A table of lattice parameter c and Poisson's ratio for crystals of space group P-31m

For 6 crystals of space group P-31m, the lattice parameter c and Poisson's ratio were calculated with PBEsol, using VASP. The results are gathered in the table below.

| crystal | c (Å) | Poisson's ratio |
|---|---|---|
| CdPb2Cl6 | 5.95 | 0.3687 |
| CaTa2O6 | 4.95 | 0.2963 |
| Ta6CN2 | 4.91 | 0.2910 |
| NiAs2O6 | 4.39 | 0.2756 |
| NiSb2O6 | 4.38 | 0.2984 |
| NiP2O6 | 4.36 | 0.2436 |

The Poisson's ratio ranges from 0.2436 for NiP2O6 to 0.3687 for CdPb2Cl6. There is a tendency in the table for the lattice parameter c to be larger where the Poisson's ratio is higher. We should not read too much into this tendency. For NiSb2O6 the Poisson's ratio is 0.2984 and for Ta6CN2 it is 0.2910, so NiSb2O6 has the higher Poisson's ratio. Its lattice parameter c, however, is smaller, at 4.38 Å against 4.91 Å. A clear trend appears in NiP2O6 0.2436, NiAs2O6 0.2756, NiSb2O6 0.2984, where only one element changes down a group: the Poisson's ratio increases from each crystal to the next. The 3 crystals that contain nickel have a mean Poisson's ratio of 0.2725, while the others average 0.3187.